The table below lists the band gaps of 10 crystals of space group R-3, calculated with LDA in Quantum ESPRESSO. The crystal structures used here had been relaxed beforehand with PBE. The column of mean atomic masses is derived from the formulas and is independent of the calculations.

```
crystal    mean atomic mass (u)  band gap (eV)
FeNiC2O6                  23.46          0.000
FeNiGe2O6                 35.58          0.000
Hf8O13                    77.90          0.924
TaAg2SbO6                 61.44          1.474
Na2TaSbO6                 44.47          2.662
Li2TaSbO6                 41.26          2.814
NaNbO3                    32.78          4.034
La2AlGaO6                 47.05          4.314
NaTaO3                    50.39          4.562
Al2O3                     20.39          5.561
```

The band gap and the mean atomic mass show no clear relation in this table.

With LDA, calculated band gaps tend to fall below the measured values.